# Calculated change in volume per atom and distance to the site's neighbours of nitrogen-doped crystals that contain sulfur

The table lists the change in volume per atom and distance to the site's neighbours of 10 nitrogen-doped crystals that contain sulfur, as calculated at the GFN1-xTB level with tblite 0.8.0.

| crystal | crystal structure | defect | change in volume (%) | mean distance to neighbours (Å) |
|---|---|---|---|---|
| WS2 | P6_3/mmc | N-doped, +2% biaxial strain in the (0001) plane, cell of 24 atoms | -0.18 | 2.0137 |
| WSeS | P-3m1 | N-doped, +1.5% biaxial strain in the (0001) plane, cell of 24 atoms | -0.26 | 2.0142 |
| TaW2MoS8 | P-6m2 | N-doped, cell of 36 atoms | -0.72 | 1.9948 |
| W4Se5S3 | P3m1 | N-doped, cell of 36 atoms | -0.84 | 2.0086 |
| W3MoS8 | Pmm2 | N-doped, cell of 24 atoms | -0.97 | 2.0041 |
| PtS | P4_2/mmc | N-doped, +1.5% biaxial strain in the (001) plane, cell of 32 atoms | -1.14 | 2.0293 |
| W2SeS3 | P3m1 | N-doped, cell of 24 atoms | -1.18 | 2.0152 |
| WMo3S8 | Pmm2 | N-doped, cell of 24 atoms | -1.29 | 1.9983 |
| WMoSe2S2 | P-6m2 | N-doped, cell of 24 atoms | -1.44 | 2.0072 |
| Nb3S4 | P6_3/m | N-doped, cell of 28 atoms | -4.42 | 2.3453 |

For the crystals listed, the distance to the site's neighbours does not follow the change in volume per atom in any evident way. The extremes of the change in volume per atom are given by N-doped WS2 with -0.18 % at the upper end and by N-doped Nb3S4 with -4.42 % at the lower end.